Computed volume per atom and density for a set of crystals that contain titanium

For 7 crystals that contain titanium, the volume per atom and density listed here were calculated with r2SCAN+D4, using the unnamed plane-wave code.

```
crystal            volume per atom (Å³)  density (g/cm³)
TiAl3 (I4/mmm)                    15.51             3.45
TiO2 (I4_1/amd)                   11.32             3.90
Ti2AlC (P6_3/mmc)                 13.75             4.07
TiSi (Cmmm)                       14.24             4.43
TiB2 (P6/mmm)                      8.42             4.57
TiC (rock salt)                   10.07             4.94
TiN (rock salt)                    9.40             5.46
```

Where the volume per atom is larger, the density is usually lower. For TiSi, the volume per atom of 14.24 Å³ exceeds the 11.32 Å³ of TiO2, yet its density is higher, 4.43 g/cm³ against 3.90 g/cm³, contrary to the trend. TiSi is the denser of the two despite its larger volume per atom, because its atoms are heavier on average (38 u against 27 u for TiO2).